Calculated values of the Fermi velocity and volume per atom for 6 crystals that contain tin are collected in the table. The calculations used rev-vdW-DF2 in CP2K. One column is not a calculated result: the mean atomic mass, which is fixed by the formula.

<table>
<tr><th>crystal</th><th>mean atomic mass (u)</th><th>mean Fermi velocity (×10⁵ m/s)</th><th>volume per atom (Å³)</th></tr>
<tr><td>CuAuSnBi (P3m1)</td><td>147</td><td>7.9</td><td>23.2</td></tr>
<tr><td>LiPd2Sn (Heusler)</td><td>85</td><td>8.3</td><td>16.3</td></tr>
<tr><td>CuAu2Sn (Heusler)</td><td>144</td><td>8.8</td><td>18.4</td></tr>
<tr><td>SnH (P4_2/mmc)</td><td>60</td><td>9.4</td><td>18.1</td></tr>
<tr><td>CuAg2Sn (Heusler)</td><td>99</td><td>11.4</td><td>18.2</td></tr>
<tr><td>CuHg2Sn (Heusler)</td><td>146</td><td>11.5</td><td>22.5</td></tr>
</table>

Looking at the volume per atom column, the largest value belongs to CuAuSnBi (23.2 Å³) and the smallest to LiPd2Sn (16.3 Å³). On the whole, the mean atomic mass is higher where the volume per atom is larger. The tendency does not hold for SnH and LiPd2Sn: SnH has the larger volume per atom, 18.1 Å³ against 16.3 Å³, but a lower mean atomic mass, 60 u against 85 u. Although SnH and CuAg2Sn match closely in volume per atom, at 18.1 Å³ and 18.2 Å³, their mean atomic mass is clearly different, 60 u against 99 u.